The following table contains calculated ionisation energy and net spin moment per atom for 9 single layers. The calculations used PBE+D3(BJ) as implemented in GPAW 26.7.0.

| crystal | ionisation energy (eV) | net moment per atom (μB) |
|---|---|---|
| MnPbI2Cl2 | 5.9 | 0.83 |
| CrI3 | 5.7 | 0.75 |
| MnBi2Te4 | 4.6 | 0.71 |
| NiBr2 | 5.9 | 0.67 |
| NiI2 | 5.1 | 0.67 |
| CrSiTe3 | 4.8 | 0.60 |
| Li2ReCl6 | 6.5 | 0.33 |
| CuSiO3 | 6.3 | 0.20 |
| TiIrBr6 | 4.8 | 0.12 |

For these crystals, the net spin moment per atom and the ionisation energy appear unrelated. The highest and lowest values of the ionisation energy are those of Li2ReCl6 (6.5 eV) and MnBi2Te4 (4.6 eV).